Results for crystals that contain niobium: elastic constant C44, density of states near the Fermi level and shear modulus

Calculations with rVV10 in the unnamed plane-wave code gave the elastic constant C44, density of states near the Fermi level and shear modulus of 9 crystals that contain niobium. These values are collected in the table.

| crystal | C44 (GPa) | DOS within 0.2 eV of the Fermi level (states/eV per atom) | shear modulus (GPa) |
|---|---|---|---|
| NbWSe4 (P-6m2) | 10.5 | 0.488 | 27 |
| NbFeTe2Se2 (P-6m2) | 4.8 | 0.915 | 13 |
| NbS2 (P6_3/mmc) | 4.5 | 0.961 | 20 |
| TiNbSe (P4/nmm) | 22.0 | 0.654 | 39 |
| NbTe2 (P6_3/mmc) | 7.8 | 1.084 | 17 |
| NbSe2 (P6_3/mmc) | 5.1 | 1.012 | 19 |
| NbFeS4 (P-6m2) | 4.6 | 0.701 | 20 |
| TaNbS4 (P-6m2) | 13.6 | 0.858 | 31 |
| NbRuS4 (P-6m2) | 7.4 | 0.800 | 22 |

Where the elastic constant C44 is higher, the shear modulus is mostly higher too. NbTe2 and NbS2 break the tendency. With 7.8 GPa, the elastic constant C44 of NbTe2 is higher than the 4.5 GPa of NbS2. Its shear modulus, 17 GPa, is lower than the 20 GPa of NbS2. The elastic constant C44 is highest for TiNbSe and lowest for NbS2. The values are 22.0 GPa and 4.5 GPa. One element moves down a group in the series NbS2 4.5 GPa, NbSe2 5.1 GPa, NbTe2 7.8 GPa. The elastic constant C44 goes up every time.